Using SevenNet at the SevenNet-0 level, I obtained the minimum optical phonon frequency, mean nearest-neighbour distance and formation energy of 9 crystals that contain copper, as listed below. The mean atomic mass is not a result of my calculations. It follows directly from the formula.

| crystal | structure | min. optical phonon at Γ (cm⁻¹) | mean atomic mass (u) | mean nearest-neighbour distance (Å) | formation energy (eV/atom) |
|---|---|---|---|---|---|
| KScCuO3 | Imm2 | -267.75 | 32.60 | 2.03 | -1.7863 |
| ScCuSn2O6 | Amm2 | -114.56 | 44.19 | 2.01 | -1.5772 |
| BaLa2Cu2O6 | I4/mmm | -40.54 | 58.02 | 2.15 | -2.2655 |
| SrCdCuPd | F-43m | 16.72 | 92.50 | 3.03 | -0.2356 |
| Al6CuPt2 | I4/mmm | 62.86 | 68.40 | 2.54 | -0.6999 |
| ZnCuSn2O6 | R3 | 67.45 | 46.23 | 2.05 | -1.3213 |
| Mg2Cu2CO | R3m | 69.62 | 33.95 | 2.13 | -0.0771 |
| CuPd2Sn | Heusler | 77.02 | 98.77 | 2.74 | -0.3916 |
| Al2CuAg | Cm | 89.93 | 56.34 | 2.61 | -0.1231 |

I find the highest minimum optical phonon frequency for Al2CuAg (89.93 cm⁻¹) and the lowest for KScCuO3 (-267.75 cm⁻¹). Crystals with a higher minimum optical phonon frequency mostly have a higher formation energy as well. One counterexample is ZnCuSn2O6 compared with SrCdCuPd. Its minimum optical phonon frequency is higher (67.45 cm⁻¹ versus 16.72 cm⁻¹), while its formation energy is lower (-1.3213 eV/atom versus -0.2356 eV/atom). The mean minimum optical phonon frequency is -57.16 cm⁻¹ among the 5 crystals that contain oxygen and 61.63 cm⁻¹ among the others. Where the table gives a negative phonon frequency, the frequency is in fact imaginary. I take this to mean that the structure cannot be stable in this form.